# Point defects in crystals that contain germanium: outward shift of the neighbours and maximum shift of a host atom

Here you will find 11 point defects in crystals that contain germanium, each with its outward shift of the neighbours and maximum shift of a host atom as calculated in MACE at the MACE-MPA-0 level.

```
crystal     crystal structure                                               defect  mean outward shift of neighbours (Å)  max. shift of a host atom (Å)
Si5GeN8                    Cc           Si vacancy (site 4 of 5), cell of 27 atoms                                  0.10                          0.182
SiGeO4                   P2/c                         Si vacancy, cell of 23 atoms                                  0.10                          0.114
SiGeSn2O8                P2/m  O vacancy (next to 1 Ge and 2 Sn), cell of 47 atoms                                  0.00                          0.222
ZrSi3Ge2N8                 Pm            N vacancy (site 8 of 8), cell of 41 atoms                                 -0.03                          0.162
GeSnO4                   Cmmm                  Ge-on-Sn antisite, cell of 24 atoms                                 -0.10                          0.132
SiGeN2O                    Cc                  Si-on-Ge antisite, cell of 30 atoms                                 -0.10                          0.196
Si3Ge2SnN8                 C2            N vacancy (site 3 of 4), cell of 27 atoms                                 -0.11                          0.408
GeO2                   P3_121                         Ge vacancy, cell of 26 atoms                                 -0.20                          0.583
Si7Ge                    Amm2           Si vacancy (site 1 of 5), cell of 31 atoms                                 -0.27                          0.395
SiGe7                    Amm2           Ge vacancy (site 2 of 5), cell of 31 atoms                                 -0.32                          0.469
Si2Ge3Sn                I-4m2                         Si vacancy, cell of 29 atoms                                 -0.33                          0.467
```

In general, where the maximum shift of a host atom is larger, the outward shift of the neighbours is smaller, with some exceptions. The O vacancy in SiGeSn2O8 and the Ge-on-Sn antisite in GeSnO4 go against this: the O vacancy in SiGeSn2O8 has a maximum shift of a host atom of 0.222 Å and the Ge-on-Sn antisite in GeSnO4 one of 0.132 Å, but the outward shift of the neighbours is 0.00 Å for the O vacancy in SiGeSn2O8 and -0.10 Å for the Ge-on-Sn antisite in GeSnO4, so that of the O vacancy in SiGeSn2O8 is larger. The Ge vacancy in GeO2 and the Si vacancy in Si2Ge3Sn are a further exception. The Ge vacancy in GeO2 has the larger maximum shift of a host atom (0.583 Å against 0.467 Å), yet its outward shift of the neighbours is larger (-0.20 Å against -0.33 Å).